This table brings together the substitution energy, distance to the site's neighbours, density of states near the Fermi level and change in volume per atom of 10 selenium-doped crystals. The numbers come from calculations with r2SCAN in the unnamed code.

\begin{tabular}{lrrrrrr}
\hline
crystal & crystal structure & defect & substitution energy (eV) & mean distance to neighbours (Å) & DOS within 0.4 eV of the Fermi level (states/eV per atom) & change in volume (\%) \\
\hline
Ta2F & Fmmm & Se-doped, cell of 36 atoms & 2.616 & 2.393 & 0.6 & 1.82 \\
Hf3TiC2N2 & P4mm & Se-doped, cell of 32 atoms & 2.823 & 2.513 & 0.2 & 3.96 \\
BaZnSnSb2 & Cmc2\_1 & Se-doped, cell of 30 atoms & -0.577 & 3.182 & 0.2 & -0.68 \\
In2SbP & R3m & Se-doped, cell of 28 atoms & -0.549 & 2.757 & 0.1 & -0.31 \\
NbTe2 & C2/m & Se-doped, cell of 27 atoms & -0.616 & 2.603 & 0.4 & -0.92 \\
WP2 & C2/m & Se-doped, cell of 36 atoms & 1.183 & 2.702 & 0.3 & 0.95 \\
CaCuO2 & P4/mmm & Se-doped, cell of 32 atoms & 4.433 & 2.179 & 0.2 & 6.46 \\
Pt3Te4 & R-3m & Se-doped, cell of 28 atoms & 0.095 & 2.589 & 0.3 & -0.85 \\
VRuN & I-4m2 & Se-doped, cell of 30 atoms & 2.842 & 2.389 & 0.7 & 4.85 \\
Cu2GeS3 & Imm2 & Se-doped, cell of 30 atoms & 0.372 & 2.383 & 0.1 & 1.13 \\
\hline
\end{tabular}

As a rule, though not without exceptions, a crystal with a higher substitution energy in this table also has a larger change in volume per atom. Compare Se-doped WP2 with Se-doped Cu2GeS3: the substitution energy is higher for Se-doped WP2 (1.183 eV against 0.372 eV), while the change in volume per atom is smaller (0.95 % against 1.13 %). Among these crystals, Se-doped CaCuO2 has the largest change in volume per atom, at 6.46 %, while Se-doped NbTe2 has the smallest change in volume per atom, at -0.92 %. All defects here are neutral. Their energies are for atoms exchanged with the pure elements.